## Data set of selenium-doped crystals that contain phosphorus: change in volume per atom, density of states near the Fermi level and substitution energy

Each row of the table is one of 10 selenium-doped crystals that contain phosphorus, and the columns give its change in volume per atom, density of states near the Fermi level and substitution energy. The numbers were calculated in the unnamed code with r2SCAN.

```
crystal,crystal structure,defect,change in volume (%),DOS within 0.4 eV of the Fermi level (states/eV per atom),substitution energy (eV)
Cu2PS4,I-42m,"Se-doped, cell of 56 atoms",0.23,0.68,2.66
In2SbP,R3m,"Se-doped, cell of 28 atoms",-0.31,0.14,-0.55
WP2,C2/m,"Se-doped, cell of 36 atoms",0.95,0.30,1.18
Th3YP8,Pm,"Se-doped, cell of 24 atoms",1.14,0.23,-1.84
BaPtP,P2_13,"Se-doped, cell of 48 atoms",0.91,0.38,0.02
BaZn2P2,I4/mmm,"Se-doped, cell of 25 atoms",1.09,0.14,-0.29
Al2PN,C222,"Se-doped, +0.8% biaxial strain in the (110) plane, cell of 32 atoms",0.24,0.06,-0.40
Nb4As3P,Cm,"Se-doped, cell of 48 atoms",0.44,0.27,0.53
HfP,P6_3/mmc,"Se-doped, cell of 32 atoms",0.79,0.30,0.98
MgPt5P,P4/mmm,"Se-doped, cell of 28 atoms",1.49,0.35,2.08
```

The largest change in volume per atom here is that of Se-doped MgPt5P, 1.49 %, and the smallest is that of Se-doped In2SbP, -0.31 %. In this table the change in volume per atom and the density of states near the Fermi level show no clear relation. The defects are neutral. Their energies are given for atoms exchanged with the pure elements.